### Calculated net spin moment per atom, Fermi velocity and density of states near the Fermi level of crystals that contain platinum

I calculated the net spin moment per atom, Fermi velocity and density of states near the Fermi level of 8 crystals that contain platinum with optB88-vdW, using SIESTA 5.4.2, and collected the results in the table below. All structures come from an earlier relaxation with PBEsol, and I used them as they were. The mean atomic mass is not a result of the calculations. It follows directly from each formula.

| crystal | net moment per atom (μB) | mean Fermi velocity (×10⁵ m/s) | DOS within 0.2 eV of the Fermi level (states/eV per atom) | mean atomic mass (u) |
|---|---|---|---|---|
| VPt3 (I4/mmm) | 0.15 | 3.20 | 0.89 | 159 |
| NiPd2Pt (Pmm2) | 0.42 | 2.48 | 1.57 | 117 |
| CoPd2Pt (P2/m) | 0.70 | 2.74 | 1.36 | 117 |
| CoNiPt (P3m1) | 0.91 | 3.29 | 1.17 | 104 |
| CoNiPt (Imm2) | 0.91 | 3.20 | 0.95 | 104 |
| FeNiPt2 (Pmmm) | 1.02 | 3.17 | 1.05 | 126 |
| FeCoPt2 (P4/mmm) | 1.34 | 3.51 | 0.96 | 126 |
| Fe2NiPt (Pmmm) | 1.61 | 4.12 | 0.61 | 91 |

Of all the crystals here, Fe2NiPt has the largest net spin moment per atom (1.61 μB) and VPt3 the smallest net spin moment per atom (0.15 μB). I see a tendency for crystals with a higher Fermi velocity to have a larger net spin moment per atom too, with some exceptions. Against this tendency, the net spin moment per atom of VPt3 (0.15 μB) is smaller than that of CoPd2Pt (0.70 μB), although VPt3 has a higher Fermi velocity (3.20 ×10⁵ m/s against 2.74 ×10⁵ m/s). For VPt3 I get a Fermi velocity of 3.20 ×10⁵ m/s and for FeNiPt2 one of 3.17 ×10⁵ m/s, nearly the same. The net spin moment per atom, however, is 0.15 μB for VPt3 and 1.02 μB for FeNiPt2. The mean net spin moment per atom comes to 1.32 μB over the 3 crystals that contain iron, and to 0.62 μB over all others.